## Crystals with the Heusler structure: density, maximum atomic spin moment and lattice parameter a

For 11 crystals with the Heusler structure, the density, maximum atomic spin moment and lattice parameter a were calculated with PBEsol, using Quantum ESPRESSO 7.5, and are collected in the table that follows.

| crystal | density (g/cm³) | max. spin moment of an atom (μB) | a (Å) |
|---|---|---|---|
| MnNi2Sn | 9.1 | 3.44 | 5.96 |
| Fe2CoRh | 9.4 | 2.99 | 5.79 |
| NbCo2Ir | 12.9 | 1.04 | 5.91 |
| AlCo2Ru | 8.5 | 1.50 | 5.78 |
| VGaPt2 | 14.6 | 1.41 | 6.15 |
| AlFeCo2 | 7.5 | 2.73 | 5.63 |
| FeIr2Sn | 15.5 | 3.05 | 6.21 |
| Ni2CuAg | 9.8 | 0.22 | 5.80 |
| MnAlRu2 | 9.2 | 2.44 | 4.18 |
| CuRu2Sn | 11.1 | 0.34 | 6.13 |
| GaCoCu2 | 9.2 | 0.81 | 5.70 |

A general tendency may be observed here: the higher the density, the larger, as a rule, the lattice parameter a. Consider, as a counterexample, Fe2CoRh and MnNi2Sn. The density is 9.4 g/cm³ for Fe2CoRh and 9.1 g/cm³ for MnNi2Sn, whereas the lattice parameter a is 5.79 Å and 5.96 Å, so the lattice parameter a of Fe2CoRh is smaller despite its higher density.